This page collects the density and volume per atom of 17 crystals that contain oxygen, as calculated with PBE in VASP 6.6.1. No calculation is needed for the mean atomic mass, which is fixed by the chemical formula.

| crystal | density (g/cm³) | mean atomic mass (u) | volume per atom (Å³) |
|---|---|---|---|
| La2SnO4 (I4/mmm) | 6.57 | 65.79 | 16.6 |
| Sr3O2 (R-3c) | 4.34 | 58.97 | 22.6 |
| TaBiO (Fmm2) | 10.05 | 135.31 | 22.4 |
| W2O (R-3m) | 16.43 | 127.89 | 12.9 |
| LuYO (P-3m1) | 6.71 | 93.29 | 23.1 |
| ZnSbO (P4/mmm) | 5.62 | 67.71 | 20.0 |
| AlO4 (I4/m) | 2.58 | 18.20 | 11.7 |
| SeO (P4/mmm) | 6.33 | 47.48 | 12.5 |
| Na3OF (Pm-3m) | 2.02 | 20.79 | 17.1 |
| BaSr2O2 (Fmmm) | 2.98 | 68.91 | 38.4 |
| Sc2Ta3O (P6/mmm) | 8.37 | 108.13 | 21.4 |
| LuAg3O3 (P3m1) | 7.85 | 78.08 | 16.5 |
| GaBi2O3 (P-4m2) | 8.01 | 89.28 | 18.5 |
| LuGe3O (Pm-3m) | 7.71 | 81.77 | 17.6 |
| PbHO2 (P4/mmm) | 4.96 | 60.05 | 20.1 |
| CdSb2O4 (P-1) | 5.83 | 59.99 | 17.1 |
| Cd2SeO (R-3m) | 7.24 | 79.95 | 18.4 |

W2O has the highest density in the table, at 16.43 g/cm³, while Na3OF has the lowest density, at 2.02 g/cm³. The mean atomic mass and the density go roughly together in this table, in that a higher mean atomic mass usually comes with a higher density. This does not hold for BaSr2O2 and SeO. The mean atomic mass of BaSr2O2 is higher (68.91 u against 47.48 u), but its density of 2.98 g/cm³ is lower than the 6.33 g/cm³ of SeO. BaSr2O2 is less dense than SeO despite its heavier atoms. This is because each atom occupies more space: 38.4 Å³ against 12.5 Å³. Another counter-example: although LuYO has a higher mean atomic mass than LuAg3O3 (93.29 u and 78.08 u respectively), its density is lower, at 6.71 g/cm³ compared with 7.85 g/cm³. LuYO has heavier atoms than LuAg3O3 but is less dense. The reason is the volume per atom, which is 23.1 Å³ for LuYO and 16.5 Å³ for LuAg3O3.